Using SIESTA with LDA, the effective electron mass and mean nearest-neighbour distance were calculated for 12 crystals that contain tantalum. The table shows the results. Only the formula is needed for the mean atomic mass, so it does not depend on the calculations.

| crystal | electron mass (mₑ) | mean nearest-neighbour distance (Å) | mean atomic mass (u) |
|---|---|---|---|
| Ca2ScTaO6 (Fm-3m) | 0.50 | 2.121 | 40.2 |
| TaVWMoO11 (R3m) | 0.68 | 1.776 | 45.8 |
| ScTaO4 (Pc) | 1.22 | 1.983 | 48.3 |
| ScTaO4 (P2_1) | 1.75 | 1.997 | 48.3 |
| Rb3TaNb2O9 (Cm) | 0.50 | 2.103 | 51.1 |
| TaVW2O11 (R3m) | 0.72 | 1.780 | 51.7 |
| YTaO4 (P2/c) | 1.57 | 1.962 | 55.6 |
| NaTaN2 (R-3m) | 0.58 | 2.181 | 58.0 |
| Ba3CaTa2O9 (P-3m1) | 0.58 | 2.159 | 63.9 |
| Sr2TaBiO6 (Pmm2) | 2.22 | 2.080 | 66.1 |
| TaBiC2 (R3m) | 0.58 | 2.108 | 103.5 |
| TaAu3S4 (P-43m) | 0.25 | 2.396 | 112.5 |

Of all the crystals listed, Sr2TaBiO6 has the largest effective electron mass (2.22 mₑ) and TaAu3S4 the smallest (0.25 mₑ). In most cases, a crystal with a larger mean nearest-neighbour distance has a smaller effective electron mass.

Compare Sr2TaBiO6 with TaVWMoO11. The mean nearest-neighbour distance of Sr2TaBiO6 is larger (2.080 Å against 1.776 Å), while its effective electron mass is larger (2.22 mₑ against 0.68 mₑ). Grouping the crystals helps here: the 9 that contain oxygen have a mean effective electron mass of 1.08 mₑ, the rest a mean of 0.47 mₑ. With almost equal mean nearest-neighbour distance, 2.103 Å for Rb3TaNb2O9 and 2.080 Å for Sr2TaBiO6, the two crystals still differ clearly in effective electron mass, 0.50 mₑ against 2.22 mₑ.